# Films with (0001) faces, density of states near the Fermi level, surface energy and mean nearest-neighbour distance

The numbers in this table are calculated, not measured: density of states near the Fermi level, surface energy and mean nearest-neighbour distance for 14 films with (0001) faces, from PBE runs in the unnamed code.

| crystal | crystal structure | film | DOS within 0.2 eV of the Fermi level (states/eV per atom) | surface energy (J/m²) | mean nearest-neighbour distance (Å) |
|---|---|---|---|---|---|
| Li2AuP(0001) | P6_3/mmc | 11.7 Å | 0.082 | 0.39 | 2.525 |
| Al(0001) | P6_3/mmc | 7.1 Å | 0.387 | 0.79 | 2.840 |
| Os(0001) | hcp | 13.0 Å | 0.710 | 2.97 | 2.644 |
| TaSi2(0001) | P6_222 | 8.8 Å | 0.760 | 2.35 | 2.594 |
| Fe3Co2(0001) | R-3m | 12.3 Å | 0.807 | 2.60 | 2.393 |
| Co(0001) | hcp | 18.1 Å | 0.885 | 2.14 | 2.448 |
| Co3W(0001) | P6_3/mmc | 8.2 Å | 0.942 | 2.74 | 2.451 |
| Ni3S2(0001) | R32 | 9.5 Å | 0.942 | 1.23 | 2.223 |
| TaW3(0001) | R-3m | 5.6 Å | 0.955 | 3.44 | 2.585 |
| Ru3Mo(0001) | P6_3/mmc | 12.9 Å | 0.986 | 2.39 | 2.599 |
| Ti(0001) | P6/mmm | 12.1 Å | 1.018 | 1.86 | 2.664 |
| Co3Mo(0001) | P6_3/mmc | 6.1 Å | 1.031 | 2.61 | 2.475 |
| Ti2O3(0001) | R-3c | 7.0 Å | 1.255 | 1.54 | 1.926 |
| Pd2Rh(0001) | CdI2 type | 20.2 Å | 2.063 | 1.34 | 2.733 |

Pd2Rh(0001) comes out with the highest density of states near the Fermi level, 2.063 states/eV per atom. The lowest density of states near the Fermi level belongs to Li2AuP(0001), at 0.082 states/eV per atom. In this table, surface energy and density of states near the Fermi level don't show any clear relation.